Surface energy, mean nearest-neighbour distance and band gap of films with (100) faces

The values in the table are computed ones: the surface energy, mean nearest-neighbour distance and band gap of 19 films with (100) faces, from HSE06 runs in the unnamed code.

| crystal | crystal structure | film | surface energy (J/m²) | mean nearest-neighbour distance (Å) | band gap (eV) |
|---|---|---|---|---|---|
| SiO2(100) | rutile | 8.4 Å | 1.2 | 1.72 | 6.81 |
| HfO2(100) | P2_1/c | 10.0 Å | 1.8 | 2.03 | 5.25 |
| Ga2O3(100) | Pbcn | 14.7 Å | 1.2 | 1.91 | 4.07 |
| SrO2(100) | Cmcm | 12.9 Å | 0.4 | 1.81 | 3.94 |
| BaY2NiO5(100) | Immm | 3.7 Å | 1.0 | 2.17 | 3.51 |
| AlAgHg2S4(100) | I-42m | 5.8 Å | 0.4 | 2.30 | 3.08 |
| SrAlGaSe4(100) | P4/nbm | 15.3 Å | 0.2 | 2.52 | 3.00 |
| Mg2SbN3(100) | Cmc2_1 | 10.3 Å | 1.3 | 1.98 | 2.74 |
| SrCu2SiS4(100) | I-42m | 9.2 Å | 0.4 | 2.28 | 2.52 |
| BeAg2SnS4(100) | I-4 | 8.4 Å | 0.7 | 2.21 | 2.35 |
| InAg2BS4(100) | I-4 | 11.1 Å | 0.6 | 2.13 | 2.25 |
| ZnP2(100) | Pna2_1 | 9.2 Å | 0.5 | 2.23 | 2.06 |
| Ag2SiSe3(100) | Cmc2_1 | 18.0 Å | 0.1 | 2.38 | 1.95 |
| Ag3PSe4(100) | Pmn2_1 | 15.7 Å | 0.2 | 2.37 | 1.92 |
| CdHgS2(100) | Pna2_1 | 10.8 Å | 0.3 | 2.48 | 1.81 |
| ZnHgSe2(100) | Pna2_1 | 14.3 Å | 0.2 | 2.48 | 1.52 |
| Cu2GeSe2S(100) | Cmc2_1 | 17.3 Å | 0.1 | 2.30 | 1.36 |
| Sr2MgSb2(100) | Cmc2_1 | 9.5 Å | 0.8 | 2.98 | 1.07 |
| Sr3SiO(100) | Pnma | 14.1 Å | 0.6 | 2.64 | 0.42 |

If you compare two crystals from the table, the one with the larger mean nearest-neighbour distance usually has the smaller band gap. The tendency does not hold for SrAlGaSe4(100) and Cu2GeSe2S(100). The mean nearest-neighbour distance of SrAlGaSe4(100) is larger, 2.52 Å compared with 2.30 Å, but its band gap, 3.00 eV, is larger than that of Cu2GeSe2S(100), 1.36 eV. AlAgHg2S4(100) and InAg2BS4(100) do not follow the tendency either. With 2.30 Å for AlAgHg2S4(100) and 2.13 Å for InAg2BS4(100), the mean nearest-neighbour distance is larger for AlAgHg2S4(100), while the band gap is larger for AlAgHg2S4(100), at 3.08 eV against 2.25 eV. Of the crystals in the table, 6 contain oxygen. Their mean band gap is 4.00 eV, while the others have a mean of 2.13 eV. Among these crystals, Sr3SiO(100) has the smallest band gap, 0.42 eV, while SiO2(100) has the largest band gap, 6.81 eV.